**Crystals that contain gold: degree of spin polarisation near the Fermi level, formation energy and net spin moment per atom**

Below are degree of spin polarisation near the Fermi level, formation energy and net spin moment per atom for 6 crystals that contain gold. The values were computed with PBEsol, using VASP.

```
crystal     structure  degree of spin polarisation (%)  formation energy (eV/atom)  net moment per atom (μB)
NdAuSn         P6_3mc                            87.67                       -0.83                       1.1
NdAu2Ge2       I4/mmm                            77.56                       -0.59                       0.7
PrCdAu2       Heusler                            75.31                       -0.56                       0.6
In2Co2NiAu       P3m1                            41.94                        0.05                       0.3
GaFe2Au       Heusler                            56.46                        0.09                       1.1
Co3Au3Sn2       P-6m2                            59.65                        0.17                       0.4
```

Formation energy: maximum 0.17 eV/atom (Co3Au3Sn2), minimum -0.83 eV/atom (NdAuSn). As a tendency, degree of spin polarisation near the Fermi level is lower in crystals whose formation energy is higher. The tendency does not hold for Co3Au3Sn2 and In2Co2NiAu. Although the formation energy of Co3Au3Sn2 (0.17 eV/atom) is higher than that of In2Co2NiAu (0.05 eV/atom), its degree of spin polarisation near the Fermi level (59.65 %) is higher than that of In2Co2NiAu (41.94 %).